Notes on band gaps in crystals of space group F-43m

Calculated band gaps for 6 crystals of space group F-43m (LDA, ABINIT 10.8.3). All crystal structures had first been relaxed with r2SCAN. The mean atomic mass is not a calculated result but follows from the formula.

| crystal | mean atomic mass (u) | band gap (eV) |
|---|---|---|
| RbKInCuCl6 | 51.56 | 0.00 |
| Li2AgBi | 82.68 | 0.00 |
| Mg4SiSnO8 | 26.57 | 3.17 |
| Mg4TiSiO8 | 21.51 | 4.62 |
| Mg4SiGeO8 | 23.28 | 3.97 |
| Mg4HfSiO8 | 30.84 | 4.34 |

On the whole, crystals with a larger band gap have a lower mean atomic mass, though not without exception. Against the trend, Mg4HfSiO8 has a mean atomic mass of 30.84 u, higher than the 26.57 u of Mg4SiSnO8, even though its band gap of 4.34 eV is larger than the 3.17 eV of Mg4SiSnO8.

Expect the LDA band gaps to be on the small side compared with measured ones.